The table below lists the minimum direct gap and ionisation energy of 9 films with (11-20) faces that contain sulfur, as calculated with PBE in VASP.

```
crystal            crystal structure   film  minimum direct gap (eV)  ionisation energy (eV)
LiAlS2(11-20)                    R3m  3.8 Å                      3.6                     6.4
Mg2SeS(11-20)                    R3m  6.2 Å                      2.7                     5.9
CdZnS2(11-20)                    R3m  8.0 Å                      2.0                     6.0
Pb4SeS3(11-20)                  R-3m  4.3 Å                      1.8                     4.8
Cd3Hg2SeS4(11-20)                R3m  4.2 Å                      1.7                     5.8
Pb4TeSeS2(11-20)                 R3m  4.4 Å                      1.6                     4.8
Ga2CS(11-20)                     R3m  7.0 Å                      1.1                     5.2
BaAg2S2(11-20)                 P-3m1  8.8 Å                      1.1                     4.1
GaCuS2(11-20)                   P3m1  5.7 Å                      1.0                     5.2
```

Of the crystals in the table, LiAlS2(11-20) has the highest ionisation energy, at 6.4 eV, and BaAg2S2(11-20) the lowest, at 4.1 eV. Where the minimum direct gap is larger, the ionisation energy is usually higher too. One departure from the trend concerns Pb4SeS3(11-20) and Ga2CS(11-20). With a minimum direct gap of 1.8 eV, Pb4SeS3(11-20) lies above Ga2CS(11-20) at 1.1 eV, but its ionisation energy, 4.8 eV, is lower than that of Ga2CS(11-20), 5.2 eV. The tendency is not followed by Pb4TeSeS2(11-20) and GaCuS2(11-20) either. For Pb4TeSeS2(11-20) the minimum direct gap is 1.6 eV and for GaCuS2(11-20) it is 1.0 eV, so that Pb4TeSeS2(11-20) has the larger minimum direct gap. Its ionisation energy, however, is lower: 4.8 eV for Pb4TeSeS2(11-20) against 5.2 eV for GaCuS2(11-20).